## Crystals that contain palladium: minimum direct gaps

We calculated the minimum direct gaps of 6 crystals that contain palladium. The method was LDA, and the runs were done in GPAW 26.7.0. All structures had already been relaxed with PBEsol. The values here were calculated on those structures. One column is different. The mean atomic mass comes from the formula, not from the calculations.

| crystal | structure | mean atomic mass (u) | minimum direct gap (eV) |
|---|---|---|---|
| Li2PdH4 | I4/mmm | 17.76 | 1.964 |
| Na2PdH4 | I4/mmm | 22.35 | 2.033 |
| Rb4PdPtC4 | P-3m1 | 69.14 | 1.260 |
| PdPtSe2S2 | P2_1/c | 87.26 | 0.695 |
| Ti4PdPt3Ge4 | P-43m | 97.80 | 0.849 |
| Ti4PdPt3Sn4 | P-43m | 113.16 | 0.746 |

The minimum direct gap and the mean atomic mass tend to go opposite ways. A larger minimum direct gap usually comes with a lower mean atomic mass. There can be exceptions. Not every pair follows this. For Na2PdH4, the minimum direct gap is 2.033 eV, above the 1.964 eV of Li2PdH4. But the mean atomic mass of Na2PdH4 is 22.35 u, which is higher than the 17.76 u of Li2PdH4. In the table, Na2PdH4 has the largest minimum direct gap. That value is 2.033 eV. At the other end sits PdPtSe2S2, with 0.695 eV.